Here we collect calculated mean nearest-neighbour distance and formation energy for 10 crystals that contain rubidium. The calculations used PET-OMat-S+D3(BJ) and were run in UPET 0.3.1.

| crystal | structure | mean nearest-neighbour distance (Å) | formation energy (eV/atom) |
|---|---|---|---|
| Rb2PdC2 | P-3m1 | 2.16 | 0.031 |
| RbCdP | P4/nmm | 2.96 | -0.341 |
| Rb3HI2 | P4/mmm | 3.28 | -1.130 |
| CsRbPb2Br6 | Pmn2_1 | 3.10 | -1.563 |
| Rb2SnPbCl6 | P4/mmm | 3.01 | -1.688 |
| Rb2CaSnIBr5 | Pmmm | 3.11 | -1.742 |
| CsRbPb2Cl6 | P4/mmm | 3.05 | -1.749 |
| Rb2ICl | P4/mmm | 3.56 | -1.940 |
| RbCl | CsCl type | 3.40 | -2.183 |
| RbCl | rock salt | 3.29 | -2.206 |

Of all the crystals listed, Rb2PdC2 has the highest formation energy, at 0.031 eV/atom. The lowest value belongs to RbCl (rock salt), at -2.206 eV/atom. Crystals with a larger mean nearest-neighbour distance mostly have a lower formation energy, though this is a tendency and not a strict rule. Rb3HI2 and CsRbPb2Cl6 go against this trend. Rb3HI2 has the larger mean nearest-neighbour distance of the two (3.28 Å against 3.05 Å), yet its formation energy (-1.130 eV/atom) is higher than that of CsRbPb2Cl6 (-1.749 eV/atom). The 5 crystals that contain chlorine have a mean formation energy of -1.953 eV/atom, compared with -0.949 eV/atom for the others.